# Calculated bulk modulus, elastic constant C33 and elastic constant C11 for crystals that contain arsenic

Calculations with PET-MAD-S 1.6+D3(BJ) in UPET 0.3.1 gave the bulk modulus, elastic constant C33 and elastic constant C11 of the 13 crystals that contain arsenic listed here.

```
crystal     structure  bulk modulus (GPa)  C33 (GPa)  C11 (GPa)
LiAsCl6           R-3                  22         52       40.8
MgZnAsI          P3m1                  29         41       77.4
LiAsBr4          R-3m                  37         75       48.6
BaZnAsF        P4/nmm                  53         68      111.2
In6As5P          P3m1                  60        118       97.0
In6BAs7           R3m                  60        130       87.8
GaInAs2         P-4m2                  60         90      108.8
Al3GaBiAs3        R3m                  61        129      110.7
AlTlAsP          P3m1                  65        134      105.0
Al2AsP            R3m                  75        153      142.7
CaAlAsO        P6_3mc                  76        121      148.3
GaIn2As2N       I-4m2                  80        110      143.4
TaAs           I4_1md                 159        234      291.9
```

The highest bulk modulus was calculated for TaAs, at 159 GPa, and the lowest bulk modulus for LiAsCl6, at 22 GPa. Crystals with a higher elastic constant C11 tended to have a higher bulk modulus as well. An exception was BaZnAsF: its elastic constant C11 of 111.2 GPa was higher than the 105.0 GPa of AlTlAsP, yet its bulk modulus, 53 GPa, was lower than that of AlTlAsP, 65 GPa.